This table covers 10 point defects in crystals that contain phosphorus. Their gap between filled and empty levels, outward shift of the neighbours and defect formation energy were calculated in the unnamed code at the PBE level.

```
crystal     crystal structure                                                                                                defect  gap between filled and empty levels (eV)  mean outward shift of neighbours (Å)  defect formation energy (eV)
AlIn3P4                 P-43m                                                                    P-on-In antisite, cell of 32 atoms                                     0.507                                  -0.1                           2.2
Al2GaP3                    Cm                                                            Al vacancy (site 4 of 4), cell of 23 atoms                                     0.121                                   0.3                           3.9
Al2GaIn2P5                 Pm                                                            P vacancy (site 8 of 10), cell of 39 atoms                                     0.000                                  -0.2                           2.8
GaInP2                 Pmn2_1  Ga-on-P antisite (next to 3 Ga and 1 In), −2.25% biaxial strain in the (001) plane, cell of 32 atoms                                     0.000                                   0.1                           2.3
Al3InSb2P2                 Cm                                                     P-on-Sb antisite (next to 4 Al), cell of 32 atoms                                     0.889                                  -0.2                          -0.6
Ga3AsP2                    Cm                                                      P-on-As antisite (site 2 of 2), cell of 36 atoms                                     1.072                                  -0.1                          -0.2
SiGe5AsP5                   –                                               As-on-P antisite (site 3 of 5), sheet, cell of 36 atoms                                     1.504                                   0.0                           0.0
Ga3As2P                 I-4m2                                                   Ga vacancy (next to 2 As and 2 P), cell of 29 atoms                                     0.000                                  -0.2                           3.6
CaZnPI                    R3m                                                                          Zn vacancy, cell of 27 atoms                                     0.000                                   0.1                           2.7
Al2PN                    P3m1                                                                           N vacancy, cell of 35 atoms                                     0.000                                   0.1                           3.4
```

For the 3 crystals that contain arsenic, the mean gap between filled and empty levels is 0.859 eV, compared with 0.217 eV for all other entries. Broadly, a higher defect formation energy goes with a smaller gap between filled and empty levels in this set. The Al vacancy in Al2GaP3 runs against this trend: its defect formation energy is higher than that of the P vacancy in Al2GaIn2P5 (3.9 eV against 2.8 eV), yet its gap between filled and empty levels, at 0.121 eV, is larger than the 0.000 eV of the P vacancy in Al2GaIn2P5.

Energies of the defects, all neutral, refer to exchange of atoms with the pure elements.